Ran 7 crystals of space group P4/mmm in CP2K with PBE+D3(BJ). The table lists the resulting band gap, shear modulus, elastic constant C13 and maximum zone-centre phonon frequency without LO shift.

```
crystal,band gap (eV),shear modulus (GPa),C13 (GPa),"max. phonon at Γ, no LO shift (cm⁻¹)"
SrCaGe2O6,0.0,118.72,95,731.9
SrGe2PbO6,0.0,113.07,97,634.2
RbSrIBr2,3.7,8.00,4,180.3
CsRbCl2,4.9,10.84,7,131.3
RbSnIBr2,0.2,8.80,5,87.1
RbGeIBr2,0.2,13.33,7,76.9
CsRbI2,3.5,7.88,6,76.5
```

SrGe2PbO6 has the highest elastic constant C13 in the table, 97 GPa. RbSrIBr2 has the lowest, 4 GPa. Most crystals here follow one pattern. The higher the elastic constant C13, the higher the shear modulus. A few break it. Not all pairs follow. For SrGe2PbO6, elastic constant C13 is 97 GPa and shear modulus is 113.07 GPa. For SrCaGe2O6, elastic constant C13 is 95 GPa and shear modulus is 118.72 GPa. So the higher elastic constant C13 comes with the lower shear modulus here.